Calculated values of elastic constant C12, density and elastic constant C44 across crystals of space group P3m1

We compute the elastic constant C12, density and elastic constant C44 of 10 crystals of space group P3m1 with PET-OMat-S+D3(BJ), using UPET 0.3.1, and collect the results in the table below.

```
crystal         C12 (GPa)  density (g/cm³)  C44 (GPa)
ScInSe3                30              5.0         12
GeSnSeS3               46              4.6         11
Al2In2Se3S             26              4.5         10
Zn2BeSeS2              49              4.2         33
Ga3InSe2S2             26              4.7         10
MgMnTe2                37              4.4          8
Zn3HgSe4               44              6.1         20
Zr2HfSeS5              30              5.0         15
Ga2Tl2Se3S             25              6.4         10
Al3Ga5Te2Se3S3         23              4.3         10
```

The density ranges from 4.2 g/cm³ for Zn2BeSeS2 to 6.4 g/cm³ for Ga2Tl2Se3S. No systematic connection between density and elastic constant C12 appears in these data.